# Calculated surface energy, mean nearest-neighbour distance and density of states near the Fermi level for films that contain niobium

This table covers 10 films that contain niobium. Its columns hold the surface energy, mean nearest-neighbour distance and density of states near the Fermi level, which we obtain from PBE calculations in Quantum ESPRESSO.

```
crystal,crystal structure,film,surface energy (J/m²),mean nearest-neighbour distance (Å),DOS within 0.2 eV of the Fermi level (states/eV per atom)
HfTa2NbO8(010),Imm2,7.0 Å,0.71,1.976,0.3
NbW2Si6(100),C2/m,11.9 Å,2.40,2.527,0.3
Ta2NbC3(010),Immm,6.7 Å,1.51,2.164,0.4
TiNbO4(100),Cmmm,13.4 Å,0.54,1.920,0.5
Nb3CN2(11-20),P-6m2,7.5 Å,2.73,2.139,0.6
TaNbCN(11-20),R3m,4.7 Å,2.80,2.143,0.6
NbMnN(110),I4_1md,6.0 Å,1.92,1.932,0.7
NbW2Mo(010),Imm2,9.1 Å,2.89,2.710,0.7
NbW2Mo3(010),Amm2,6.8 Å,2.99,2.707,0.9
NbW2(010),Fmmm,4.5 Å,2.85,2.638,1.1
```

The surface energy and the density of states near the Fermi level mostly go up together in this table. The tendency fails for NbW2Si6(100) against TiNbO4(100): the surface energy of NbW2Si6(100) is higher (2.40 J/m² versus 0.54 J/m²), and still its density of states near the Fermi level is lower (0.3 states/eV per atom versus 0.5 states/eV per atom). TaNbCN(11-20) and NbW2(010) have nearly the same surface energy, 2.80 J/m² and 2.85 J/m², yet their density of states near the Fermi level differs clearly: 0.6 states/eV per atom against 1.1 states/eV per atom.